## Overview of product of resistivity and mean free path, Drude plasma energy and density in crystals of the WC type

The table lists the product of resistivity and mean free path, Drude plasma energy and density of 6 crystals of the WC type, calculated with r2SCAN in VASP.

| crystal | resistivity × mean free path (×10⁻¹⁶ Ω m²) | Drude plasma energy (eV) | density (g/cm³) |
|---|---|---|---|
| RuOs | 5.1 | 8.6 | 17.568 |
| PtRu | 5.3 | 6.8 | 17.012 |
| RuRe | 5.8 | 7.7 | 16.943 |
| WP | 10.6 | 6.0 | 12.322 |
| MoP | 11.5 | 5.5 | 7.308 |
| WC | 26.8 | 3.2 | 15.665 |

In this table, the product of resistivity and mean free path tends to fall as the density rises. WC has a higher density than WP (15.665 g/cm³ against 12.322 g/cm³), yet its product of resistivity and mean free path is larger: 26.8 ×10⁻¹⁶ Ω m² against 10.6 ×10⁻¹⁶ Ω m². The highest density in the table belongs to RuOs (17.568 g/cm³), the lowest to MoP (7.308 g/cm³).